# Point defects in crystals that contain potassium, maximum atomic spin moment and maximum gap near the Fermi level from calculation

The table lists the maximum atomic spin moment and maximum gap near the Fermi level of 7 point defects in crystals that contain potassium, calculated with LDA in VASP. Crystal structures were relaxed beforehand with PBE.

```
crystal	crystal structure	defect	max. spin moment of an atom (μB)	max. gap near the Fermi level (eV)
KBrO3	R3m	Br interstitial, cell of 46 atoms	0.41	2.86
RbKH2	R-3m	Rb vacancy, cell of 27 atoms	0.04	2.85
KIO4	I4_1/a	S-doped, cell of 24 atoms	0.21	2.82
KNaH2S2	Pm	H vacancy (site 2 of 2), cell of 35 atoms	0.39	2.46
KO	P-62m	Cl-doped, cell of 36 atoms	0.17	2.21
KLaTi2O6	Amm2	Ti vacancy (site 1 of 2), cell of 29 atoms	0.61	1.80
KNbO3	Amm2	O vacancy (6-fold site), cell of 29 atoms	0.00	1.67
```

The maximum gap near the Fermi level of the Br interstitial in KBrO3, 2.86 eV, is the maximum of the set. The minimum, 1.67 eV, belongs to the O vacancy in KNbO3. No correlation between maximum atomic spin moment and maximum gap near the Fermi level can be identified from these values.